Log entry: minimum optical phonon frequency, maximum zone-centre phonon frequency without LO shift and mean nearest-neighbour distance of crystals of three elements

For 8 crystals of three elements I ran r2SCAN calculations in GPAW to get the minimum optical phonon frequency, maximum zone-centre phonon frequency without LO shift and mean nearest-neighbour distance. The values are in the table. I took the mean atomic mass from the formula, not from the calculations.

```
crystal         structure  min. optical phonon at Γ (cm⁻¹)  max. phonon at Γ, no LO shift (cm⁻¹)  mean atomic mass (u)  mean nearest-neighbour distance (Å)
KNbH3    cubic perovskite                            183.0                                  1343                  27.0                                 2.14
LiAl2Pt           Heusler                            194.9                                   435                  64.0                                 2.62
SiGe2Sn             I-42d                             71.9                                   394                  73.0                                 2.47
CaY2Se4            spinel                             50.1                                   223                  76.3                                 2.83
LiCdAg2           Heusler                             86.9                                   299                  83.8                                 2.83
TiTaRu2           Heusler                            164.7                                   223                 107.7                                 2.70
LiTaTe2          P6_3/mmc                             31.1                                   343                 110.8                                 2.83
Hg2TeS             P6_3mc                             12.9                                   254                 140.2                                 2.64
```

As a rough rule, a higher mean atomic mass comes with a lower minimum optical phonon frequency in these crystals. Compare TiTaRu2 and SiGe2Sn. The mean atomic mass of TiTaRu2 is higher (107.7 u against 73.0 u), and still its minimum optical phonon frequency is higher (164.7 cm⁻¹ against 71.9 cm⁻¹). I get the lowest minimum optical phonon frequency for Hg2TeS (12.9 cm⁻¹) and the highest minimum optical phonon frequency for LiAl2Pt (194.9 cm⁻¹).